Values of band gap and formation energy for 12 crystals of space group P2_1/c that contain oxygen. They were calculated in VASP with PBEsol.

\begin{tabular}{lrr}
\hline
crystal & band gap (eV) & formation energy (eV/atom) \\
\hline
LiYO2 & 4.2 & -3.03 \\
TiSnO4 & 1.9 & -2.32 \\
Ba2TaBiO6 & 0.0 & -2.54 \\
Ca2MgWO6 & 3.4 & -2.87 \\
WMoO6 & 0.3 & -2.07 \\
K2Zn2O3 & 1.5 & -1.43 \\
WMoO4 & 0.0 & -2.01 \\
TiSiO4 & 1.5 & -2.92 \\
TiGeO4 & 1.5 & -2.43 \\
WO2 & 0.0 & -1.74 \\
IrWO4 & 0.0 & -1.41 \\
MgSiO3 & 4.7 & -2.92 \\
\hline
\end{tabular}

Band gap and formation energy tend to move in opposite directions. Where the band gap is larger, the formation energy is mostly lower. K2Zn2O3 goes against this: its band gap is larger than that of Ba2TaBiO6 (1.5 eV against 0.0 eV), yet its formation energy is higher (-1.43 eV/atom against -2.54 eV/atom).

IrWO4 has the highest formation energy in the table, -1.41 eV/atom. LiYO2 has the lowest formation energy, -3.03 eV/atom. For TiSiO4 -2.92 eV/atom, TiGeO4 -2.43 eV/atom, TiSnO4 -2.32 eV/atom, only one element differs, going down its group. Each step raises the formation energy.